Calculated here with optB88-vdW in Quantum ESPRESSO 7.5: ionisation energy, electron affinity and minimum direct gap of 6 sheets that contain sulfur, one row per crystal. Relaxation of the structures was done separately, with PBE+D3(BJ), ahead of these runs.

| crystal | form | ionisation energy (eV) | electron affinity (eV) | minimum direct gap (eV) |
|---|---|---|---|---|
| SnS2 | single layer | 6.955 | 5.5 | 1.754 |
| HfS2 | 2 layers | 6.564 | 5.4 | 2.032 |
| Sb2S3 | 3 layers | 5.770 | 5.3 | 0.429 |
| MoS2 | 2 layers | 5.688 | 4.5 | 1.749 |
| WS2 | parallel, S over S | 5.773 | 4.1 | 1.909 |
| WMoSe2S2 | single layer | 5.723 | 4.0 | 1.722 |

There is a general tendency for a higher ionisation energy to come with a larger electron affinity. Compared with Sb2S3, WS2 has a higher ionisation energy, 5.773 eV against 5.770 eV, and nevertheless a smaller electron affinity, 4.1 eV against 5.3 eV. A pair worth recording: Sb2S3 and WS2, nearly matched in ionisation energy (5.770 eV, 5.773 eV) but clearly apart in electron affinity (5.3 eV, 4.1 eV). Of all entries, SnS2 comes out with the largest electron affinity (5.5 eV) and WMoSe2S2 with the smallest electron affinity (4.0 eV).